# Properties of crystals that contain phosphorus: elastic constant C33, effective electron mass and transverse speed of sound

The following entries cover 7 crystals that contain phosphorus. Their elastic constant C33, effective electron mass and transverse speed of sound are calculated values, obtained with r2SCAN in VASP.

```
crystal,structure,C33 (GPa),electron mass (mₑ),transverse speed of sound (km/s)
AlBPN,P3m1,408.5,0.42,6.517
Al2InP3,P3m1,164.3,0.35,3.709
AlCdPS,R3m,149.0,0.20,2.973
AlIn2AsP2,I-4m2,101.5,0.11,2.879
In2CdSnP4,I-42m,94.3,0.07,2.649
In3AgP2Te2,P-4m2,72.7,0.05,1.970
In2AsP,P-4m2,91.5,0.04,2.499
```

In this table the order by elastic constant C33 matches the order by transverse speed of sound at every position. No crystal in the table exceeds the transverse speed of sound of AlBPN, which is 6.517 km/s, and none falls below that of In3AgP2Te2, which is 1.970 km/s.